The following table gives the surface energy and density of states near the Fermi level of 8 films that contain platinum, as calculated with PBEsol in the unnamed code.

```
crystal	crystal structure	film	surface energy (J/m²)	DOS within 0.2 eV of the Fermi level (states/eV per atom)
Fe3Ni2Pt(100)	Pmma	3.6 Å	2.6	1.0
Pt3Rh(111)	Cu3Au type	6.7 Å	2.1	2.2
Pd2Pt7(0001)	P-31m	6.8 Å	1.8	2.4
Pt3O4(111)	Pm-3n	6.4 Å	1.6	0.8
Al6NiCuPt2(11-20)	P3m1	6.2 Å	1.6	0.4
Pt4B(0001)	R-3m	10.5 Å	1.5	0.7
BaPtSi3(100)	I4mm	11.0 Å	1.0	0.4
PtAs(10-10)	NiAs type	13.4 Å	0.7	0.5
```

The surface energy was highest for Fe3Ni2Pt(100), at 2.6 J/m², and lowest for PtAs(10-10), at 0.7 J/m². On the whole, the surface energy increased with the density of states near the Fermi level, so that crystals with a higher density of states near the Fermi level mostly had a higher surface energy. A comparison of Pd2Pt7(0001) and Fe3Ni2Pt(100) gave a contrary result: Pd2Pt7(0001) had a higher density of states near the Fermi level (2.4 states/eV per atom, against 1.0 states/eV per atom for Fe3Ni2Pt(100)), but its surface energy was lower (1.8 J/m², against 2.6 J/m²).